# On the formation energy and mean nearest-neighbour distance of crystals that contain nickel

The following table gathers calculated formation energy and mean nearest-neighbour distance for 12 crystals that contain nickel. The calculations were performed in VASP at the PBE level.

```
crystal     structure  formation energy (eV/atom)  mean nearest-neighbour distance (Å)
Co2NiRu        P4/mmm                      0.1413                                 2.54
CoNiPd2          Pmm2                      0.0382                                 2.54
Fe3Co2Ni       P4/mmm                     −0.0132                                 2.46
Fe2Ni3Pt2      I4/mmm                     −0.0585                                 2.56
ZnNi3C          Pm-3m                     −0.0823                                 2.04
Ni3B             R-3c                     −0.1028                                 1.93
ZnNi        CsCl type                     −0.2395                                 2.51
NiRuSiGe         P4mm                     −0.2850                                 2.51
VCoNiRuSi8         Cm                     −0.2927                                 2.34
Ni3PdSiGe        Pmma                     −0.3778                                 2.39
TiNi             Cmcm                     −0.4016                                 2.54
Zr2NiPt        P2_1/m                     −0.7725                                 2.72
```

Knowing the formation energy of a crystal in this set would tell one little about its mean nearest-neighbour distance. If one separates the 4 crystals that contain cobalt from the others, the mean formation energy is −0.0316 eV/atom in the first group and −0.2900 eV/atom in the second.